Calculated defect formation energy and gap between filled and empty levels of point defects in crystals that contain sulfur

The table below gives the calculated defect formation energy and gap between filled and empty levels of 9 point defects in crystals that contain sulfur, obtained with PBE+D3(BJ) in VASP.

\begin{tabular}{lrrrr}
\hline
crystal & crystal structure & defect & defect formation energy (eV) & gap between filled and empty levels (eV) \\
\hline
ZrHfS4 & P-3m1 & S vacancy (site 4 of 4), cell of 35 atoms & 4.053 & 0.000 \\
W4Se5S3 & P3m1 & Se-on-W antisite (site 3 of 4), cell of 36 atoms & 4.936 & 0.000 \\
Sn2Se3S & Pm & Sn-on-Se antisite (site 2 of 3), cell of 24 atoms & 0.965 & 0.000 \\
WMo3S8 & P-6m2 & Li interstitial, cell of 49 atoms & -0.594 & 0.000 \\
ZrSnSe2S2 & Pm & Se vacancy (next to 2 Sn and 1 Zr), cell of 23 atoms & 0.958 & 0.027 \\
PtSnSe2S2 & P3m1 & Pt vacancy, cell of 23 atoms & 3.317 & 0.064 \\
Ga3InSe2S2 & P3m1 & Se vacancy (site 1 of 2), cell of 31 atoms & 2.752 & 0.301 \\
WMoSe3S & P3m1 & S vacancy, cell of 23 atoms & 3.779 & 0.473 \\
In2SeS & R3m & S-on-Se antisite, cell of 28 atoms & -0.247 & 0.551 \\
\hline
\end{tabular}

The defect formation energy and the gap between filled and empty levels do not appear to be related here in any clear way. Averaged over the 3 crystals that contain tin, the gap between filled and empty levels is 0.030 eV. For the others it is 0.221 eV.